This table records the minimum direct gap and electron affinity obtained for 16 films with (11-20) faces. All values were calculated with RPBE in SIESTA. These calculations started from structures that had already been relaxed with PBEsol.

```
crystal            crystal structure             film  minimum direct gap (eV)  electron affinity (eV)
GeTe(11-20)                      R3m            8.3 Å                     0.73                    3.68
MgScGaO4(11-20)                  R3m            4.9 Å                     3.30                    2.04
TaCuO3(11-20)                   R-3c           10.3 Å                     1.32                    4.17
LaLuY2O6(11-20)                 P3m1            7.4 Å                     3.27                    0.69
Al5AsP2N2(11-20)                 R3m            5.4 Å                     0.55                    4.38
Si3Sn(11-20)                     R3m  8.1 Å, H-capped                     1.26                    3.33
CdHgTeSe(11-20)                  R3m            6.7 Å                     1.30                    3.85
AlIn3P4(11-20)                  P3m1            4.1 Å                     2.21                    3.29
LiGaTe2(11-20)                   R3m            6.5 Å                     1.10                    4.08
MgCd3Se3S(11-20)                 R3m            8.5 Å                     2.06                    3.80
Li2AlAuAs2(11-20)                R3m            4.3 Å                     1.90                    2.54
ZnHg4Se5(11-20)                  R3m            8.5 Å                     1.13                    4.05
GaInN2(11-20)                   P3m1            8.4 Å                     0.89                    4.18
MgZn3S4(11-20)                  P3m1            3.8 Å                     3.78                    2.60
Y2AlInN4(11-20)                 P3m1            7.2 Å                     1.40                    1.98
ZnHgSeS(11-20)                  P3m1           10.1 Å                     1.41                    4.16
```

Al5AsP2N2(11-20) had the largest electron affinity in the table (4.38 eV), and LaLuY2O6(11-20) had the smallest electron affinity (0.69 eV). Crystals with a larger electron affinity mostly had a smaller minimum direct gap.

TaCuO3(11-20) and GeTe(11-20) did not follow this tendency. TaCuO3(11-20) had the larger electron affinity of the two (4.17 eV against 3.68 eV), but its minimum direct gap of 1.32 eV was larger than the 0.73 eV of GeTe(11-20). The mean electron affinity was 2.30 eV for the 3 crystals that contain oxygen, and 3.53 eV for the rest.